# The maximum atomic spin moment and band gap of crystals that contain oxygen

For 15 crystals that contain oxygen, the maximum atomic spin moment and band gap were calculated with PBE0 in VASP. The values are collected in the following table. All calculations start from structures relaxed beforehand with PBE. The mean atomic mass in the table is not a calculated result but follows directly from the chemical formula.

\begin{tabular}{lrrrr}
\hline
crystal & structure & max. spin moment of an atom (μB) & mean atomic mass (u) & band gap (eV) \\
\hline
Gd2TeO2 & I4/mmm & 6.9 & 94.82 & 2.437 \\
Gd4SeSO4 & P2/m & 6.8 & 80.40 & 4.288 \\
Gd2O3 & P-3m1 & 6.8 & 72.50 & 6.203 \\
Ba2GdSbO6 & Fm-3m & 6.8 & 64.97 & 5.871 \\
LiNbMnO4 & P4\_322 & 4.6 & 31.25 & 4.425 \\
LuFeBi2O6 & R3 & 4.2 & 74.48 & 4.005 \\
LaFeBi2O6 & R3 & 4.2 & 70.87 & 3.798 \\
BiFeO3 & R3c & 4.1 & 62.56 & 4.014 \\
ErNbO4 & Cmmm & 3.0 & 54.03 & 4.591 \\
ZnCr2O4 & spinel & 2.9 & 33.34 & 4.894 \\
BaNbCrPbO6 & F-43m & 2.8 & 58.54 & 4.099 \\
CaNbCrPbO6 & F-43m & 2.8 & 48.82 & 3.881 \\
Na5CoSO2 & P4/mmm & 1.9 & 26.44 & 3.215 \\
V2ZnP4O14 & P-1 & 1.9 & 24.53 & 3.876 \\
V2CdP4O14 & P-1 & 1.9 & 26.77 & 3.813 \\
\hline
\end{tabular}

Splitting the table by whether the crystals contain gadolinium gives a mean maximum atomic spin moment of 6.8 μB for those 4 and 3.1 μB for the rest. The table shows a tendency for the maximum atomic spin moment to be larger in crystals whose mean atomic mass is higher. One counterexample is BaNbCrPbO6, whose mean atomic mass of 58.54 u is higher than that of LiNbMnO4 (31.25 u). Its maximum atomic spin moment of 2.8 μB is nevertheless smaller than the 4.6 μB found for LiNbMnO4.